Calculated band gap and maximum atomic spin moment of single layers

The band gap and maximum atomic spin moment listed here for 9 single layers are calculated values. We obtained them with HSE03 in VASP. The crystal structures were relaxed beforehand with a different method, PBEsol.

```
crystal    band gap (eV)  max. spin moment of an atom (μB)
MnCl2                4.2                               4.6
VTeSe                0.0                               1.3
CrPS4                1.9                               3.0
MnPbI2Cl2            3.5                               4.5
CrSbS3               0.0                               3.3
Mn2AsPS6             1.0                               2.2
VWSe4                0.0                               1.2
Mn2AsPO6             3.0                               4.6
Mn2AsPSe6            0.0                               4.2
```

- As a rule, the band gap is larger where the maximum atomic spin moment is larger. This is a tendency, not a strict law.
- Mn2AsPSe6 and Mn2AsPS6 go against this tendency. Mn2AsPSe6 has the larger maximum atomic spin moment of the two (4.2 μB against 2.2 μB), yet its band gap (0.0 eV) is smaller than that of Mn2AsPS6 (1.0 eV).
- Of the crystals in the table, 5 contain manganese. Their maximum atomic spin moment averages 4.0 μB, while the other crystals average 2.2 μB.